Calculations with r2SCAN+rVV10 in the unnamed plane-wave code were carried out for 14 point defects in crystals that contain vanadium. The resulting density of states near the Fermi level, substitution energy and change in volume per atom are summarized in the table.

| crystal | crystal structure | defect | DOS within 0.4 eV of the Fermi level (states/eV per atom) | substitution energy (eV) | change in volume (%) |
|---|---|---|---|---|---|
| VPt3S8 | P-3m1 | Ta-doped, cell of 36 atoms | 0.380 | -1.1 | 2.2 |
| VB2 | P6/mmm | Ti-doped, cell of 24 atoms | 0.364 | -1.0 | 1.2 |
| V3Cu2 | I4/mmm | Ni-doped, cell of 25 atoms | 0.748 | -0.4 | -0.4 |
| Ti3VAl2C2 | P3m1 | Hf-doped, cell of 32 atoms | 0.411 | 0.4 | 1.3 |
| VIr3 | Cu3Au type | Ru-doped, cell of 32 atoms | 0.582 | 0.4 | -0.1 |
| VPt3 | I4/mmm | Au-doped, cell of 32 atoms | 0.795 | 0.5 | 0.5 |
| V3Co | Pm-3n | W-doped, cell of 32 atoms | 0.988 | 0.5 | 0.8 |
| V7Co | Im-3m | Ti-doped, cell of 32 atoms | 1.261 | 0.6 | 0.8 |
| VRu | CsCl type | Mo-doped, cell of 32 atoms | 1.230 | 1.0 | 1.0 |
| V2Se | P4/nmm | Te-doped, cell of 24 atoms | 0.757 | 1.1 | 2.6 |
| V2H | C2/m | Bi-doped, cell of 36 atoms | 0.561 | 1.1 | 4.6 |
| VMoN2 | P6_3/mmc | W-doped, cell of 32 atoms | 0.288 | 1.6 | 1.1 |
| TaV2 | cubic Laves | Sc-doped, cell of 24 atoms | 1.472 | 1.7 | 1.2 |
| V2AuPdS4 | P-3m1 | Mn-doped, cell of 32 atoms | 0.402 | 1.9 | -0.8 |

For the crystals considered here, density of states near the Fermi level and substitution energy vary largely independently of each other. The highest density of states near the Fermi level in the table is found for Sc-doped TaV2 (1.472 states/eV per atom), and the lowest density of states near the Fermi level for W-doped VMoN2 (0.288 states/eV per atom). The crystals Ni-doped V3Cu2 and Te-doped V2Se have nearly the same density of states near the Fermi level (0.748 states/eV per atom and 0.757 states/eV per atom) but clearly different substitution energies (-0.4 eV and 1.1 eV).